### Crystals of space group R3m that contain tellurium compared by band gaps

FLEUR calculations with LDA gave the band gaps of the 7 crystals of space group R3m that contain tellurium in the table. Structures were relaxed beforehand with PBEsol. The mean atomic mass is given by the formula rather than calculated.

| crystal | mean atomic mass (u) | band gap (eV) |
|---|---|---|
| HgCdTe2 | 142.05 | 0.00 |
| CdPbTeSe | 131.55 | 0.00 |
| MgHgTe2 | 120.02 | 0.16 |
| CrAgTe2 | 103.77 | 0.00 |
| MgCdTe2 | 97.98 | 1.15 |
| ZnCdTeSe | 96.09 | 0.50 |
| MgZnTe2 | 86.22 | 1.18 |

Going down the group in MgZnTe2 1.18 eV, MgCdTe2 1.15 eV, MgHgTe2 0.16 eV, each substitution decreases the band gap. On the whole, the mean atomic mass is lower for crystals whose band gap is larger. The tendency fails for MgHgTe2 compared with CrAgTe2. Its band gap is larger (0.16 eV against 0.00 eV), but its mean atomic mass is higher (120.02 u against 103.77 u). If the table is split, the 3 crystals that contain magnesium come to a mean band gap of 0.83 eV, the rest to 0.12 eV.